# Minimum optical phonon frequency and Young's modulus calculated for crystals of space group C2 that contain arsenic

The following table contains minimum optical phonon frequency and Young's modulus for 10 crystals of space group C2 that contain arsenic. The values were calculated with UPET at the PET-OMat-S level.

| crystal | min. optical phonon at Γ (cm⁻¹) | Young's modulus (GPa) |
|---|---|---|
| Nb4AsP3 | 143.40 | 252.50 |
| Co6AsP | 75.01 | 142.87 |
| TaAlAs | 65.69 | 192.79 |
| Ga3In2As5 | 65.27 | 77.92 |
| AlGa2In3As6 | 54.63 | 75.62 |
| TaInAs | 49.98 | 112.93 |
| Ga2In4SbAs5 | 49.57 | 67.76 |
| Zn2Pb2As3P | 48.37 | 63.04 |
| Ga2In4As5N | 43.96 | 75.71 |
| LuSbAs | 24.09 | 85.68 |

Among the crystals listed, Nb4AsP3 has the highest minimum optical phonon frequency, at 143.40 cm⁻¹, and LuSbAs the lowest, at 24.09 cm⁻¹. Where the Young's modulus is higher, the minimum optical phonon frequency is, as a rule, higher too.

An exception is formed by LuSbAs and AlGa2In3As6: the Young's modulus of LuSbAs (85.68 GPa) is higher than that of AlGa2In3As6 (75.62 GPa), yet its minimum optical phonon frequency (24.09 cm⁻¹) is lower than that of AlGa2In3As6 (54.63 cm⁻¹). For TaInAs relative to Ga3In2As5, too, the tendency is not observed. With 112.93 GPa against 77.92 GPa, the Young's modulus of TaInAs is higher, whereas its minimum optical phonon frequency of 49.98 cm⁻¹ is lower than the value of 65.27 cm⁻¹ found for Ga3In2As5. The 3 crystals that contain phosphorus have a mean minimum optical phonon frequency of 88.93 cm⁻¹, the others one of 50.46 cm⁻¹.